Crystals of space group P-6m2 that contain ruthenium: lattice parameter a and c-axis Drude plasma energy

Below are 6 crystals of space group P-6m2 that contain ruthenium with their lattice parameter a and c-axis Drude plasma energy, all computed at the PBEsol level using Quantum ESPRESSO.

| crystal | a (Å) | c-axis Drude plasma energy (eV) |
|---|---|---|
| IrRu3 | 2.698 | 7.272 |
| RhRu3 | 2.690 | 6.334 |
| NiIrRu2 | 2.674 | 6.150 |
| CuRu3 | 2.673 | 5.223 |
| NiPtRu2 | 2.685 | 5.110 |
| PtRu3 | 2.707 | 5.026 |

Comparing lattice parameter a with c-axis Drude plasma energy across the table reveals no clear pattern. The highest c-axis Drude plasma energy in the table belongs to IrRu3 (7.272 eV), the lowest to PtRu3 (5.026 eV).